Computed mean nearest-neighbour distance, band gap, electron affinity and interlayer binding energy for sheets that contain sulfur

This table covers 10 sheets that contain sulfur. It shows the mean nearest-neighbour distance, band gap, electron affinity and interlayer binding energy of each. The values were computed with PBE+D3(BJ), using GPAW.

```
crystal                          form  mean nearest-neighbour distance (Å)  band gap (eV)  electron affinity (eV)  binding energy of the two layers (J/m²)
Bi2Se2S          parallel, Se over Bi                                 2.87            0.6                     5.0                                     0.34
ZrS2              parallel, S over Zr                                 2.56            0.9                     5.5                                     0.34
In2S3              parallel, S over S                                 2.58            1.0                     5.8                                     0.21
HfS2           turned 180°, S over Hf                                 2.54            1.1                     5.2                                     0.35
PtS2              parallel, S over Pt                                 2.39            1.2                     4.7                                     0.41
MoS2           turned 180°, S over Mo                                 2.40            1.2                     4.2                                     0.50
GaInSeS       turned 180°, Se over Ga                                 2.51            1.2                     4.7                                     0.29
WS2             turned 180°, S over W                                 2.41            1.4                     3.9                                     0.53
InS         parallel, S over a hollow                                 2.53            1.4                     4.7                                     0.29
GaS      turned 180°, S over a hollow                                 2.36            2.1                     3.9                                     0.28
```

The band gap mostly falls as the electron affinity grows. A few crystals may break this pattern. An exception: In2S3 has an electron affinity of 5.8 eV, above the 5.0 eV of Bi2Se2S. Its band gap, 1.0 eV, is larger than the 0.6 eV of Bi2Se2S. InS and MoS2 are also an exception. InS has the larger electron affinity, with 4.7 eV against 4.2 eV. Yet its band gap is larger, with 1.4 eV against 1.2 eV.